The table lists the longitudinal speed of sound, lattice parameter c and Debye temperature of 10 crystals of space group I4mm that contain sulfur, which I calculated with PBEsol in VASP. These calculations do not show whether all of these crystals can be made, and some of them exist only on paper.

| crystal | longitudinal speed of sound (km/s) | c (Å) | elastic Debye temperature (K) |
|---|---|---|---|
| SnPb2Se2S | 3.577 | 17.9561 | 221.9 |
| Na4Ag4Te2SeS | 3.285 | 14.5317 | 200.2 |
| Zr3HfSi4S4 | 6.740 | 15.9816 | 516.9 |
| K4Li4SeS3 | 4.834 | 13.9664 | 334.5 |
| K4Li4Se3S | 4.268 | 14.2428 | 289.0 |
| ZrHf3Si4S4 | 6.062 | 16.0028 | 466.9 |
| K4Li4TeS3 | 4.420 | 14.2490 | 298.3 |
| K4Li4Te3S | 3.547 | 14.9721 | 227.7 |
| Ba2Ca2BiSbS | 3.737 | 17.8997 | 223.1 |
| Cd2SnSe2S | 3.928 | 16.8179 | 235.5 |

As a tendency, I see a higher Debye temperature in the crystals whose longitudinal speed of sound is higher. An exception to this tendency: SnPb2Se2S has a longitudinal speed of sound of 3.577 km/s, above the 3.547 km/s of K4Li4Te3S, but its Debye temperature (221.9 K) is lower than that of K4Li4Te3S (227.7 K). Split by whether they contain tellurium, the crystals give mean longitudinal speeds of sound of 3.751 km/s (the 3 that do) and 4.735 km/s (the rest). At the top of the range in longitudinal speed of sound is Zr3HfSi4S4 with 6.740 km/s, at the bottom Na4Ag4Te2SeS with 3.285 km/s.